Below are the change in volume per atom, substitution energy and distance to the site's neighbours for 12 lead-doped crystals. All values are my own calculations, done with PBE+D3(BJ) in the unnamed plane-wave code.

```
crystal,crystal structure,defect,change in volume (%),substitution energy (eV),mean distance to neighbours (Å)
SbI3,R-3,"Pb-doped, −0.5% biaxial strain in the (0001) plane, cell of 32 atoms",-0.10,0.015,3.16
BiSbTe2Se,Cm,"Pb-doped, cell of 30 atoms",-0.39,0.096,3.15
As2Te3,C2/m,"Pb-doped, cell of 30 atoms",1.44,0.010,3.11
InTe,P6_3/mmc,"Pb-doped, cell of 32 atoms",0.63,0.868,3.00
GaIn3Te2Se2,P3m1,"Pb-doped, cell of 32 atoms",0.98,1.041,2.96
Ga2In2Se3S,P3m1,"Pb-doped, +1% biaxial strain in the (0001) plane, cell of 32 atoms",0.86,1.337,2.84
Al8Se7S,Cm,"Pb-doped, cell of 32 atoms",1.23,1.888,2.78
Ga3InSe3S,P3m1,"Pb-doped, +2% biaxial strain in the (0001) plane, cell of 32 atoms",0.77,1.377,2.78
GaInS2,R3m,"Pb-doped, cell of 28 atoms",1.63,1.622,2.71
Ga3InSe2S2,P3m1,"Pb-doped, cell of 32 atoms",1.34,1.569,2.70
Ga3InS4,P3m1,"Pb-doped, cell of 32 atoms",1.23,1.674,2.69
LiTi3S6,P-3m1,"Pb-doped, cell of 30 atoms",3.79,4.968,2.68
```

Sorting by change in volume per atom roughly reverses the order by distance to the site's neighbours, since larger changes in volume per atom tend to come with smaller distances to the site's neighbours. I note Pb-doped As2Te3 against Pb-doped Ga3InSe3S as an exception: the change in volume per atom is 1.44 % vs. 0.77 %, so the change in volume per atom of Pb-doped As2Te3 is larger, while its distance to the site's neighbours, 3.11 Å, is larger than the 2.78 Å I get for Pb-doped Ga3InSe3S. I get the largest change in volume per atom for Pb-doped LiTi3S6, at 3.79 %, and the smallest change in volume per atom for Pb-doped BiSbTe2Se, at -0.39 %. Among the entries, 7 crystals contain sulfur. Their mean change in volume per atom is 1.55 %, while the others average 0.51 %.

For these energies the defects are neutral, and atoms are added or removed by exchange with the pure elements.